Listed below are 11 crystals that contain gadolinium with their maximum zone-centre phonon frequency without LO shift and net spin moment per atom. All values were computed with PBEsol using VASP.

```
crystal    structure  max. phonon at Γ, no LO shift (cm⁻¹)  net moment per atom (μB)
Gd2SO2        I4/mmm                                540.25                     2.800
Gd2SeO2       I4/mmm                                522.89                     2.800
Gd2TeO2       I4/mmm                                490.03                     2.800
KGdO2           R-3m                                461.97                     1.750
GdN      zinc blende                                418.43                     3.500
GdYN2         P4/mmm                                412.77                     1.749
GdS      zinc blende                                252.92                     3.470
GdMg       CsCl type                                213.07                     3.811
GdIn       CsCl type                                114.70                     3.601
GdCd       CsCl type                                112.28                     3.789
ThGd       CsCl type                                 99.11                     3.573
```

The net spin moment per atom ranges from 1.749 μB for GdYN2 to 3.811 μB for GdMg. Crystals with a larger net spin moment per atom tend to have a lower maximum zone-centre phonon frequency without LO shift. The trend does not hold for Gd2SO2 relative to GdYN2: net spin moment per atom 2.800 μB against 1.749 μB, maximum zone-centre phonon frequency without LO shift 540.25 cm⁻¹ against 412.77 cm⁻¹. The crystal with the larger net spin moment per atom thus has the higher maximum zone-centre phonon frequency without LO shift. Averaged over the 4 crystals that contain oxygen, the net spin moment per atom is 2.537 μB. The average over the others is 3.356 μB.